### Calculated defect formation energy and gap between filled and empty levels for point defects in crystals that contain sulfur

For 13 point defects in crystals that contain sulfur, the defect formation energy and gap between filled and empty levels were calculated with PBE, using VASP. The results are collected in the table that follows.

```
crystal     crystal structure                                                                     defect  defect formation energy (eV)  gap between filled and empty levels (eV)
Zn2SeS                  P-4m2                                         S-on-Se antisite, cell of 32 atoms                        -0.208                                      1.50
CdS                  wurtzite                                          Li interstitial, cell of 37 atoms                        -0.065                                      0.00
PbSnS2                   R-3m                                        Sn-on-Pb antisite, cell of 28 atoms                         0.274                                      0.08
HfSeS                       –                                  Se-on-S antisite, sheet, cell of 36 atoms                         0.336                                      0.66
Zn2BeTeS2                Imm2                          Te-on-S antisite (next to 4 Zn), cell of 30 atoms                         1.024                                      1.45
SnSeS                       –                                         S vacancy, sheet, cell of 35 atoms                         1.210                                      0.32
Cd4SeS3                  P3m1                                           S interstitial, cell of 33 atoms                         1.575                                      0.41
Ge2Sn2Se3S                R3m                                         Sn-on-S antisite, cell of 32 atoms                         1.984                                      0.00
HfTeS                       –                                         S vacancy, sheet, cell of 35 atoms                         3.882                                      0.00
Na2S             antifluorite                                           S interstitial, cell of 49 atoms                         4.097                                      2.02
SiS2                    I-42d                                         S-on-Si antisite, cell of 24 atoms                         5.194                                      1.00
Li2S                     Immm  S interstitial, +3.6% biaxial strain in the (110) plane, cell of 25 atoms                         5.467                                      2.16
Zr2HfSnS8                C2/m                                               Zr vacancy, cell of 23 atoms                         6.343                                      0.31
```

The gap between filled and empty levels does not appear to follow the defect formation energy in any recognisable way here. The defects considered here are neutral, and their energies refer to atoms exchanged with the pure elements.